## Mean nearest-neighbour distance and formation energy for a set of crystals of two elements

The values below are calculated, not measured. They give the mean nearest-neighbour distance and formation energy of 10 crystals of two elements, from LDA runs in SIESTA 5.4.2. The mean atomic mass needs no calculation. The formula fixes it.

```
crystal   structure  mean nearest-neighbour distance (Å)  mean atomic mass (u)  formation energy (eV/atom)
CO2           I-4m2                                1.390                  14.7                     -1.3078
SbO2           C2/c                                2.027                  51.3                     -1.5125
Ge2C       I4_1/amd                                2.043                  52.4                      0.6303
FeCo      CsCl type                                2.399                  57.4                      0.0146
ZnSe      rock salt                                2.604                  72.2                     -0.4168
Ni3Pt    Cu3Au type                                2.518                  92.8                     -0.0439
NiTe           R-3m                                2.437                  93.1                     -0.0321
CdSe       wurtzite                                2.612                  95.7                     -0.5384
Zr3Hf         P-6m2                                3.096                 113.0                      0.0036
TaPd         P4/mmm                                2.755                 143.7                     -0.3465
```

Zr3Hf has the largest mean nearest-neighbour distance in the table, 3.096 Å. CO2 has the smallest, 1.390 Å. As a rule, the mean nearest-neighbour distance is larger where the mean atomic mass is higher. The rule does not always hold. Among the departures from this tendency is NiTe. Its mean atomic mass of 93.1 u exceeds the 72.2 u of ZnSe, whereas its mean nearest-neighbour distance (2.437 Å) is smaller than the 2.604 Å found for ZnSe.